The following table presents the elastic constant C12, mean nearest-neighbour distance, density and elastic constant C11 of 11 crystals that contain sulfur, as calculated with PET-MAD-S 1.6 using UPET.

\begin{tabular}{lrrrr}
\hline
crystal & C12 (GPa) & mean nearest-neighbour distance (Å) & density (g/cm³) & C11 (GPa) \\
\hline
HgPbSeS (R3m) & 57 & 2.88 & 8.56 & 68.4 \\
SnPb6S7 (R-3m) & 32 & 2.98 & 7.10 & 91.2 \\
ZnCdHg4Te4S2 (P3m1) & 36 & 2.68 & 6.93 & 58.7 \\
NbS (NiAs type) & 116 & 2.53 & 6.62 & 232.2 \\
In2CS (P3m1) & 52 & 2.28 & 5.43 & 142.4 \\
Ag2S (Pn-3m) & 48 & 2.35 & 5.15 & 44.1 \\
YAgS2 (R-3m) & 68 & 2.77 & 5.03 & 146.8 \\
Zn4CdTe2S3 (R3m) & 42 & 2.41 & 4.98 & 93.1 \\
CdCu4S5 (R3m) & 68 & 2.28 & 4.70 & 105.0 \\
AlCdS2F (P4/mmm) & 99 & 2.26 & 4.57 & 172.5 \\
Mg2Cu4Se3S3 (P3m1) & 54 & 2.33 & 4.32 & 95.4 \\
\hline
\end{tabular}

As a rule, though with some deviations, the crystals whose density is higher are also those whose mean nearest-neighbour distance is larger. One deviation concerns In2CS and Zn4CdTe2S3. The density is higher for In2CS, at 5.43 g/cm³ against 4.98 g/cm³, but the mean nearest-neighbour distance of In2CS, 2.28 Å, is smaller than that of Zn4CdTe2S3, 2.41 Å. The values of the density span the interval between 4.32 g/cm³, found for Mg2Cu4Se3S3, and 8.56 g/cm³, found for HgPbSeS.

It should be recognized that such calculations cannot determine whether every crystal listed can actually be prepared. Several are known only from theory.